The table below gives band gap and maximum atomic spin moment for 10 crystals of three elements, calculated with HSEsol using VASP 6.6.1. The structures used here are not relaxed with the same method. They were relaxed earlier with PBEsol. The mean atomic mass in the table is not a result of the calculations. It follows directly from the formula.

| crystal | band gap (eV) | max. spin moment of an atom (μB) | mean atomic mass (u) |
|---|---|---|---|
| Ce3InO (Pm-3m) | 0.00 | 1.03 | 110.2 |
| NiCN2 (Cmcm) | 2.99 | 1.54 | 24.7 |
| V2CuS4 (spinel) | 0.00 | 1.58 | 42.0 |
| TiCr3N4 (Pm-3m) | 0.00 | 2.71 | 32.5 |
| FeCN2 (P-6m2) | 0.00 | 3.61 | 24.0 |
| SrMn7O12 (Im-3) | 0.00 | 3.86 | 33.2 |
| NaFeO2 (P4_12_12) | 4.46 | 3.97 | 27.7 |
| NaMnAs (P4/nmm) | 1.51 | 4.08 | 50.9 |
| EuSnN2 (P3m1) | 0.00 | 6.37 | 74.7 |
| Eu3SO2 (P-3m1) | 0.00 | 6.71 | 86.7 |

Within this set, there is no clear link between mean atomic mass and maximum atomic spin moment. The largest maximum atomic spin moment here is that of Eu3SO2, 6.71 μB, and the smallest is that of Ce3InO, 1.03 μB.